## Worked example: elastic constant C13, bulk modulus and elastic constant C11 of crystals that contain aluminium

We look at 15 crystals that contain aluminium. The table gives their elastic constant C13, bulk modulus and elastic constant C11. The values were calculated in MACE with MACE-MPA-0.

```
crystal               C13 (GPa)  bulk modulus (GPa)  C11 (GPa)
AlIn4Sb5 (R3m)             24.0               41.70       71.0
Al3GaSe6 (R3)              36.2               66.06      111.4
Al6AsP5 (P3m1)             54.7               94.36      162.2
TiAl2Ag (P4/mmm)           93.5              118.73      188.6
AlTlNi2 (P4/mmm)          121.2              127.04      187.2
AlIn6BN8 (P-42m)          110.1              132.46      176.8
ZrTaAlC (P-6m2)            90.1              151.24      272.0
ScZn4AlO7 (P6_3/mmc)      102.7              154.62      237.6
AlGa4InN6 (P3m1)           67.6              154.98      293.9
Al2CO (I-42d)             111.9              155.08      211.8
Zn2AlPN4 (I-4)            130.2              158.09      239.4
Zr8Al2C3N3 (P-3m1)         99.3              169.69      325.3
Nb3AlCuMo3 (R3)           140.6              184.57      296.3
LaAl2BiO6 (P4/mmm)        137.7              197.04      316.0
Sc2Al2InN5 (R-3m)          99.9              210.50      394.7
```

Of all the crystals, Sc2Al2InN5 has the highest bulk modulus. It is 210.50 GPa. At the other end stands AlIn4Sb5, with 41.70 GPa. As a rule, the elastic constant C11 is higher in the crystals whose bulk modulus is higher. The rule is not strict. Compare Al2CO and ZrTaAlC. The bulk modulus is higher for Al2CO, 155.08 GPa against 151.24 GPa. Still, the elastic constant C11 of Al2CO is lower, 211.8 GPa against 272.0 GPa.